Table of band gap and maximum atomic spin moment for crystals that contain lutetium

The band gap and maximum atomic spin moment in this table rest on calculations with SCAN in VASP and cover 6 crystals that contain lutetium. The geometries rest on a prior relaxation with PBE, a different method from the one used for the values. Unlike the other columns, the mean atomic mass follows directly from the formula, not from the calculations.

| crystal | structure | mean atomic mass (u) | band gap (eV) | max. spin moment of an atom (μB) |
|---|---|---|---|---|
| CsLuMn2O6 | P-6m2 | 51 | 0.554 | 2.70 |
| LuMn6Ge2Sn4 | P6/mmm | 87 | 0.000 | 2.59 |
| LuTiB2O6 | R-3 | 34 | 0.000 | 0.91 |
| LuSc2TiO6 | R32 | 41 | 0.931 | 0.83 |
| EuLu3Cd2Hg2 | P-4m2 | 163 | 0.000 | 6.62 |
| LaLu2FeO6 | Amm2 | 64 | 1.629 | 4.03 |

The mean atomic mass and the band gap show no clear relation in this table.